We calculated the maximum zone-centre phonon frequency without LO shift, c-axis lattice thermal conductivity at 300 K and formation energy of 9 crystals that contain arsenic with r2SCAN in the unnamed code and give the results in the table.

```
crystal,"max. phonon at Γ, no LO shift (cm⁻¹)",c-axis lattice thermal conductivity at 300 K (W/(m K)),formation energy (eV/atom)
Al3Ga3AsP5 (P3m1),472,31,-0.605
Al6SbAs4P (P3m1),436,20,-0.553
AlGa4As5 (R3m),376,25,-0.493
Ga4In3As7 (R3m),272,12,-0.396
Ga2In5As7 (R3m),261,13,-0.386
Ga2In4As3P3 (P3m1),364,13,-0.383
Cd2GeSnAs4 (I-4),252,7,-0.177
Ga3B2As5 (R3m),659,19,-0.122
CdPbAs2 (I-42d),199,9,-0.072
```

No crystal here has a formation energy above that of CdPbAs2, which is −0.072 eV/atom, and none has one below that of Al3Ga3AsP5, which is −0.605 eV/atom. On the whole, the c-axis lattice thermal conductivity at 300 K falls as the formation energy rises: where the formation energy is higher, the c-axis lattice thermal conductivity at 300 K tends to be lower. This does not hold for Ga3B2As5 against Ga4In3As7. With −0.122 eV/atom its formation energy is higher than the −0.396 eV/atom of Ga4In3As7, but its c-axis lattice thermal conductivity at 300 K is higher: 19 W/(m K) compared with 12 W/(m K).